Calculated work function, band gap, surface energy and mean nearest-neighbour distance of films that contain zinc

Calculations with PBEsol in GPAW supply the work function, band gap, surface energy and mean nearest-neighbour distance of the 11 films that contain zinc gathered in the following table.

```
crystal	crystal structure	film	work function (eV)	band gap (eV)	surface energy (J/m²)	mean nearest-neighbour distance (Å)
Mn2ZnAl(110)	P4/mmm	7.7 Å	4.438	0.0	2.1	2.554
ZnBi(001)	Pbca	12.4 Å	4.144	0.0	0.2	2.644
ZnAl4Ni(100)	I422	15.1 Å	4.327	0.0	1.3	2.459
TiZn3(111)	Cu3Au type	4.5 Å	4.463	0.0	1.4	2.568
MgZn2(001)	C2/c	9.7 Å	3.784	0.0	0.6	2.723
KZnBi(100)	P4/nmm	9.4 Å	3.066	0.0	0.3	2.973
ZnCu(10-10)	R-3m	3.8 Å	4.352	0.0	1.4	2.482
Hf4ZnAu(100)	C2/m	11.4 Å	4.125	0.0	2.8	2.856
MgZn3O4(010)	Amm2	3.9 Å	5.632	0.0	2.9	1.901
MnZn2Au(110)	P4/mmm	7.8 Å	4.660	0.0	1.5	2.628
Li2ZnGe(110)	F-43m	6.5 Å	3.962	0.0	0.8	2.570
```

Where the surface energy is higher, the work function is usually larger too. For Hf4ZnAu(100), the surface energy of 2.8 J/m² exceeds the 1.4 J/m² of TiZn3(111), yet its work function is smaller, 4.125 eV against 4.463 eV, contrary to the trend. Between ZnBi(001) and MgZn3O4(010) lies the full spread in surface energy, from 0.2 J/m² to 2.9 J/m².